**Table of Debye temperature, Poisson's ratio and bulk modulus for crystals of two elements**

For 10 crystals of two elements, we calculated the Debye temperature, Poisson's ratio and bulk modulus with PBEsol, using the unnamed code. The results are collected in the table.

```
crystal,elastic Debye temperature (K),Poisson's ratio,bulk modulus (GPa)
AlN (P6_3/mmc),919,0.259,213.79
MoB2 (P6_3/mmc),897,0.205,316.07
CrSi2 (I4/mmm),858,0.164,209.81
ZrCo2 (cubic Laves),475,0.293,208.27
HfSi2 (Immm),410,0.265,143.09
ZnF2 (Pbcn),382,0.356,103.93
ThRh2 (cubic Laves),263,0.360,183.56
HfZn3 (Fm-3m),243,0.367,112.35
InAs (Immm),235,0.329,71.55
In2Ir (antifluorite),216,0.369,121.18
```

With 316.07 GPa, the bulk modulus of MoB2 is the highest in this table. The bulk modulus of InAs, 71.55 GPa, is the lowest. As a tendency, a crystal with a higher Debye temperature also has a higher bulk modulus. Not every pair fits. Take ZnF2 (Debye temperature 382 K, bulk modulus 103.93 GPa) and In2Ir (Debye temperature 216 K, bulk modulus 121.18 GPa): ZnF2 has the higher Debye temperature, yet its bulk modulus is lower.